## Results: volume per atom and effective electron mass of crystals that contain lead

This page collects the volume per atom and effective electron mass of 10 crystals that contain lead, as calculated with PBEsol in VASP. The column for mean atomic mass is derived from the formula alone and is not a calculated result.

```
crystal       structure  volume per atom (Å³)  electron mass (mₑ)  mean atomic mass (u)
Cs4SnPb3Cl12      Im-3m                  34.9                 0.2                  84.9
HgPbS2            P-4m2                  29.9                 0.3                 118.0
SnPbBi2Cl2O4       Amm2                  18.6                 0.3                  87.9
Ga2HgPb2O6         R-3m                  16.8                 0.3                  77.3
BaSn2PbO6          Imm2                  13.9                 0.5                  67.8
Hf4Ni4Si3Pb       P-43m                  16.5                 0.6                 103.3
PbGeO3             C2/m                  13.8                 0.6                  65.6
CaHfSnPbO6         Pmm2                  13.6                 0.6                  64.0
CaZrTiPbO6        F-43m                  12.8                 0.6                  48.2
BaTi2PbO6        Pmc2_1                  12.6                 0.8                  53.6
```

Cs4SnPb3Cl12 has the largest volume per atom in the table, at 34.9 Å³, while BaTi2PbO6 has the smallest volume per atom, at 12.6 Å³. A larger effective electron mass tends to go with a smaller volume per atom, although not in every case. One exception is Hf4Ni4Si3Pb against BaSn2PbO6: Hf4Ni4Si3Pb has the larger effective electron mass (0.6 mₑ against 0.5 mₑ), yet its volume per atom is larger, at 16.5 Å³ compared with 13.9 Å³. The 7 crystals that contain oxygen have a mean volume per atom of 14.6 Å³, compared with 27.1 Å³ for the rest.